Listed below are 11 point defects in crystals that contain gallium with their defect formation energy and gap between filled and empty levels, all calculated with PBE using VASP 6.6.1.

| crystal | crystal structure | defect | defect formation energy (eV) | gap between filled and empty levels (eV) |
|---|---|---|---|---|
| GaInN2 | P-4m2 | In-on-Ga antisite, cell of 32 atoms | 1.109 | 0.18 |
| Al3Ga2Sb2As3 | Cm | Al-on-Sb antisite (next to 3 Al and 1 Ga), cell of 30 atoms | 2.106 | 0.00 |
| Ga2SeS | – | Ga vacancy (next to 1 Ga, 1 S and 2 Se), sheet, cell of 35 atoms | 2.892 | 0.00 |
| AlGaSbP | Pmm2 | Ga-on-Al antisite, cell of 32 atoms | 0.206 | 0.23 |
| AlGa2As3 | Cm | O interstitial, −1.6% biaxial strain in the (10-10) plane, cell of 25 atoms | -1.424 | 0.63 |
| Al2GaInO6 | P-3m1 | O vacancy (next to 3 Al), cell of 29 atoms | 6.124 | 1.33 |
| Al3GaIn2N6 | P3m1 | Ga-on-In antisite (site 1 of 2), cell of 36 atoms | -1.597 | 0.87 |
| GaIn3N4 | P3m1 | N vacancy (site 2 of 4), cell of 31 atoms | 1.211 | 0.00 |
| AlGa4P5 | Cm | P vacancy (site 4 of 5), cell of 29 atoms | 3.491 | 0.00 |
| GaP | wurtzite | P-on-Ga antisite, cell of 36 atoms | 3.455 | 0.29 |
| Al2Ga3Sb5 | Cm | Sb vacancy (site 3 of 5), cell of 29 atoms | 2.734 | 0.00 |

The mean gap between filled and empty levels is 0.59 eV for the 4 crystals that contain indium and 0.16 eV for the others. The gap between filled and empty levels and the defect formation energy appear unrelated across these crystals. Defect energies are computed for neutral defects. The atoms involved are exchanged with the pure elements.